**Computed Debye temperature, longitudinal speed of sound, volume per atom and Young's modulus for crystals of space group P4/mmm**

We calculate the Debye temperature, longitudinal speed of sound, volume per atom and Young's modulus of 13 crystals of space group P4/mmm with WC, using SIESTA, and collect the values in the table below.

```
crystal	elastic Debye temperature (K)	longitudinal speed of sound (km/s)	volume per atom (Å³)	Young's modulus (GPa)
LaSnPb2	174	3.04	28.749	65.1
Pb2SeS	214	3.49	27.687	76.7
Cd3BN3	317	4.92	13.328	95.6
MgPd	306	4.68	15.690	97.3
Mg4SiGe	508	6.90	21.576	111.5
Cd2Rh	285	4.40	20.465	126.6
TiIn	357	5.08	18.712	149.8
TiAl	558	7.40	15.935	176.2
TiGa	450	5.88	15.289	182.6
CaCuO2	576	6.97	11.628	190.6
ZrHfN2	576	6.88	11.685	413.9
Hf2CN	560	6.38	11.857	486.5
ZrTaC2	650	7.42	11.809	510.3
```

A higher Young's modulus tends to go with a higher Debye temperature in this table. The tendency does not hold between Cd2Rh and Cd3BN3: the Young's modulus is 126.6 GPa for Cd2Rh and 95.6 GPa for Cd3BN3, but the Debye temperature is 285 K for Cd2Rh and 317 K for Cd3BN3, so Cd2Rh has the lower Debye temperature. For the 3 crystals that contain nitrogen, the mean Young's modulus comes to 332.0 GPa. The remaining crystals average 168.7 GPa.